### Computed gap between filled and empty levels, outward shift of the neighbours and defect formation energy for point defects in crystals that contain oxygen

Calculations with PBEsol in VASP gave the gap between filled and empty levels, outward shift of the neighbours and defect formation energy of 10 point defects in crystals that contain oxygen, which are listed in the table.

```
crystal,crystal structure,defect,gap between filled and empty levels (eV),mean outward shift of neighbours (Å),defect formation energy (eV)
MgTi2CdO6,R3,"Ti-on-Mg antisite, cell of 40 atoms",0.000,-0.07,0.809
HfTiO4,Pmc2_1,"Ti-on-Hf antisite, cell of 24 atoms",2.670,-0.10,1.008
Cu8SO3,P-42m,"S-on-Cu antisite (next to 2 O), cell of 24 atoms",0.000,0.14,1.020
SiO2,P6_322,"O vacancy (site 2 of 2), cell of 35 atoms",5.386,-0.36,1.078
Mg3Zn2CdO6,Cm,"O vacancy (site 6 of 6), cell of 23 atoms",1.664,-0.06,3.609
AlGaIn2O6,R3,"O vacancy (site 2 of 2), cell of 39 atoms",1.489,-0.03,4.617
ScZnInO4,R3m,"In-on-Sc antisite, +3% biaxial strain in the (0001) plane, cell of 28 atoms",1.458,0.05,4.788
YTaO4,P2/c,"Ta-on-Y antisite, cell of 24 atoms",0.213,-0.21,5.748
MgZnO2,R3m,"Zn vacancy, cell of 27 atoms",0.000,0.24,5.926
Sr3P2O8,R-3m,"Sr vacancy (6-fold site), cell of 51 atoms",0.032,0.06,10.581
```

The outward shift of the neighbours mostly fell as the gap between filled and empty levels rose across the table. The O vacancy in Mg3Zn2CdO6 (gap between filled and empty levels 1.664 eV, outward shift of the neighbours -0.06 Å) and the Ta-on-Y antisite in YTaO4 (gap between filled and empty levels 0.213 eV, outward shift of the neighbours -0.21 Å) did not fit: the crystal with the larger gap between filled and empty levels had the larger outward shift of the neighbours. The mean outward shift of the neighbours was 0.08 Å for the 3 crystals that contain zinc and -0.08 Å for all other entries. Each defect was neutral. Its energy was referenced to the pure elements, with which atoms were exchanged.